Listed below are 9 crystals that contain sulfur with their minimum direct gaps, as calculated with HSE06@PBE in GPAW 26.7.0. The crystal structures had been relaxed beforehand with rVV10. The column of mean atomic masses was obtained from the formulas, not from the calculations. Some of these crystals exist only on paper, and calculations of this kind did not show whether all of them can be made.

| crystal | structure | mean atomic mass (u) | minimum direct gap (eV) |
|---|---|---|---|
| Pt2Sn2Se5S3 | Pm | 93.22 | 1.470 |
| Ge3Sn3Te3SeS2 | Cm | 91.66 | 0.762 |
| Ge4Se3S | Pm | 69.94 | 1.662 |
| Sn4TeSeSO | Pm | 91.18 | 1.111 |
| Pb4TeSeSO | Pm | 135.43 | 1.366 |
| Ge4TeSeSO | Pm | 68.14 | 1.009 |
| SnSeS | P3m1 | 76.58 | 1.553 |
| W2TeS3 | P3m1 | 98.58 | 1.394 |
| Pb2SeS | Amm2 | 131.36 | 1.329 |

Sorting the crystals by minimum direct gap left their values of mean atomic mass without any clear pattern. The 5 crystals that contain tellurium had a mean minimum direct gap of 1.128 eV, the others a mean of 1.503 eV.